Computed layer spacing, mean nearest-neighbour distance, energy above the bulk and band gap for sheets that contain sulfur

All values below are calculated results, not measurements: layer spacing, mean nearest-neighbour distance, energy above the bulk and band gap of 7 sheets that contain sulfur, obtained with r2SCAN+rVV10 using the unnamed plane-wave code.

```
crystal,form,layer spacing (Å),mean nearest-neighbour distance (Å),energy above the bulk (J/m²),band gap (eV)
TaSn2SeS5,2 layers,5.98,2.49,0.278,0.0
PbSnS2,5 layers,5.86,2.62,0.719,0.0
Sn3Se3S,2 layers,8.81,2.65,0.516,0.3
SnSeS,4 layers,6.11,2.63,0.290,0.7
Bi4Sb2Te8S,2 layers,10.41,3.02,0.290,0.7
HfSn3S8,3 layers,5.96,2.56,0.290,1.2
PtSn2Se3S3,2 layers,5.94,2.52,0.303,1.2
```

In most cases, the crystal with the larger layer spacing also has the larger mean nearest-neighbour distance. TaSn2SeS5 goes against this: its layer spacing is larger than that of PbSnS2 (5.98 Å against 5.86 Å), yet its mean nearest-neighbour distance is smaller (2.49 Å against 2.62 Å).